# Films that contain magnesium: band gap and surface energy

The table below lists the band gap and surface energy of 7 films that contain magnesium, all calculated with PBEsol in FLEUR.

| crystal | crystal structure | film | band gap (eV) | surface energy (J/m²) |
|---|---|---|---|---|
| Mg4SiGe(11-20) | R-3m | 4.5 Å | 0.405 | 0.794 |
| MgCdS2(110) | P4/mmm | 10.6 Å | 0.377 | 0.405 |
| Mg2Sn(110) | antifluorite | 11.9 Å | 0.000 | 0.682 |
| MgZnO2(11-20) | R-3m | 9.0 Å | 1.154 | 1.870 |
| Mg3Bi(111) | Cu3Au type | 15.8 Å | 0.000 | 0.531 |
| Mg2SeS(010) | Pmmn | 21.3 Å | 1.892 | 0.440 |
| MgNi2Sn(110) | Heusler | 8.6 Å | 0.000 | 1.161 |

No clear trend links the band gap to the surface energy among the entries listed.